Table of elastic constant C44, formation energy and shear modulus: crystals that contain titanium

Below are elastic constant C44, formation energy and shear modulus for 6 crystals that contain titanium. The values come from MACE-MPA-0+D3(BJ) calculations run in MACE 0.3.16. Unlike the other columns, the mean atomic mass needs no calculation. The formula fixes it.

```
crystal            C44 (GPa)  formation energy (eV/atom)  mean atomic mass (u)  shear modulus (GPa)
TiSnSe2S2 (P3m1)         5.8                     -0.8250                    65                 18.0
TiPbSeO2 (P4/mmm)       24.3                     -1.7311                    73                 54.8
ZrTiPb2O6 (Fm-3m)        1.2                     -2.5487                    65                 20.2
Ba2TiPbO6 (Fm-3m)       75.6                     -2.6174                    63                 77.0
TiSiO4 (I4_1md)        163.5                     -3.0034                    23                143.1
Ba2SrTi3O9 (P3m1)       49.4                     -3.3387                    43                 67.2
```

- The elastic constant C44 ranges from 1.2 GPa for ZrTiPb2O6 to 163.5 GPa for TiSiO4.
- Elastic constant C44 and shear modulus tend to rise together. A higher elastic constant C44 usually comes with a higher shear modulus.
- TiSnSe2S2 and ZrTiPb2O6 go against this. TiSnSe2S2 has the higher elastic constant C44 (5.8 GPa against 1.2 GPa), yet its shear modulus is lower: 18.0 GPa against 20.2 GPa.